### Work function and density of states near the Fermi level of films with (110) faces

Below are 9 films with (110) faces with their work function and density of states near the Fermi level. Each value was calculated in SIESTA with PBEsol. Structure relaxation was done with PBE prior to the calculations listed here.

```json
[
  {"crystal": "Al6In4Co5Ni5(110)", "crystal structure": "–", "film": "10 Å, In at the surface", "work function (eV)": 4.0, "DOS within 0.2 eV of the Fermi level (states/eV per atom)": 0.531},
  {"crystal": "Si2GeSn(110)", "crystal structure": "P4/mmm", "film": "10.9 Å", "work function (eV)": 4.4, "DOS within 0.2 eV of the Fermi level (states/eV per atom)": 0.417},
  {"crystal": "GaCo(110)", "crystal structure": "–", "film": "12 Å, Ga at the surface", "work function (eV)": 4.8, "DOS within 0.2 eV of the Fermi level (states/eV per atom)": 0.605},
  {"crystal": "NiPdSi(110)", "crystal structure": "half-Heusler", "film": "3.9 Å", "work function (eV)": 4.9, "DOS within 0.2 eV of the Fermi level (states/eV per atom)": 0.481},
  {"crystal": "ZrSi2(110)", "crystal structure": "Fddd", "film": "11.0 Å", "work function (eV)": 3.5, "DOS within 0.2 eV of the Fermi level (states/eV per atom)": 0.430},
  {"crystal": "LuInAu2(110)", "crystal structure": "Heusler", "film": "9.8 Å", "work function (eV)": 4.0, "DOS within 0.2 eV of the Fermi level (states/eV per atom)": 0.549},
  {"crystal": "TiN(110)", "crystal structure": "rock salt", "film": "7.5 Å", "work function (eV)": 3.0, "DOS within 0.2 eV of the Fermi level (states/eV per atom)": 0.490},
  {"crystal": "Ni(110)", "crystal structure": "fcc", "film": "6.2 Å", "work function (eV)": 4.2, "DOS within 0.2 eV of the Fermi level (states/eV per atom)": 1.893},
  {"crystal": "TiRu(110)", "crystal structure": "CsCl type", "film": "4.4 Å", "work function (eV)": 4.1, "DOS within 0.2 eV of the Fermi level (states/eV per atom)": 0.771}
]
```

In this table, the work function says little about the density of states near the Fermi level.